Calculated minimum direct gaps of crystals that contain potassium

Listed below are the minimum direct gaps of 6 crystals that contain potassium, as obtained from calculations at the RPBE level with PySCF. The geometries were taken from an earlier relaxation with PBE. Unlike the other columns, the mean atomic mass is not a result of the calculations but is obtained from the formula of each crystal.

| crystal | minimum direct gap (eV) | mean atomic mass (u) |
|---|---|---|
| K4SnS4 (P-43m) | 1.9 | 44.8 |
| KLaTi2O6 (Amm2) | 2.5 | 37.0 |
| KNbO3 (P4mm) | 2.5 | 36.0 |
| KYTi2O6 (Amm2) | 2.8 | 32.0 |
| KMgF3 (cubic perovskite) | 7.7 | 24.1 |
| KH (rock salt) | 3.4 | 20.1 |

On the whole, a larger minimum direct gap is accompanied by a lower mean atomic mass. One departure from the trend concerns KMgF3 and KH. With 7.7 eV against 3.4 eV, KMgF3 has the larger minimum direct gap, but its mean atomic mass (24.1 u) is higher than that of KH (20.1 u). With a minimum direct gap of 7.7 eV, KMgF3 stands at the top of the set. K4SnS4 stands at the bottom, with 1.9 eV.